## Results for films with (0001) faces: work function, maximum atomic spin moment and density of states near the Fermi level

The following table contains the calculated work function, maximum atomic spin moment and density of states near the Fermi level for 6 films with (0001) faces. All values were obtained with r2SCAN in the unnamed code. The geometries used here were taken from earlier relaxations with PBE.

\begin{tabular}{lrrrrr}
\hline
crystal & crystal structure & film & work function (eV) & max. spin moment of an atom (μB) & DOS within 0.2 eV of the Fermi level (states/eV per atom) \\
\hline
Fe2Co5(0001) & – & 14 Å, Fe at the surface & 4.863 & 2.9 & 0.96 \\
Fe2Ni9Pt(0001) & P-3m1 & 6.2 Å & 5.043 & 3.3 & 0.72 \\
Fe3CoNi(0001) & – & 8 Å, Ni at the surface & 4.432 & 3.0 & 0.70 \\
Fe3CoPd(0001) & – & 8 Å, Pd at the surface & 4.399 & 3.1 & 0.67 \\
Fe3Co2(0001) & R-3m & 8.2 Å & 4.433 & 2.9 & 0.63 \\
MnFe3Co(0001) & – & 8 Å, Mn at the surface & 3.543 & 4.0 & 0.59 \\
\hline
\end{tabular}

The density of states near the Fermi level ranged from 0.59 states/eV per atom for MnFe3Co(0001) to 0.96 states/eV per atom for Fe2Co5(0001). Crystals with a larger work function generally had a higher density of states near the Fermi level, although the trend was not strict. The trend was broken by Fe2Ni9Pt(0001) and Fe2Co5(0001): although the work function was larger for Fe2Ni9Pt(0001) (5.043 eV) than for Fe2Co5(0001) (4.863 eV), the density of states near the Fermi level of Fe2Ni9Pt(0001) was lower, at 0.72 states/eV per atom against 0.96 states/eV per atom.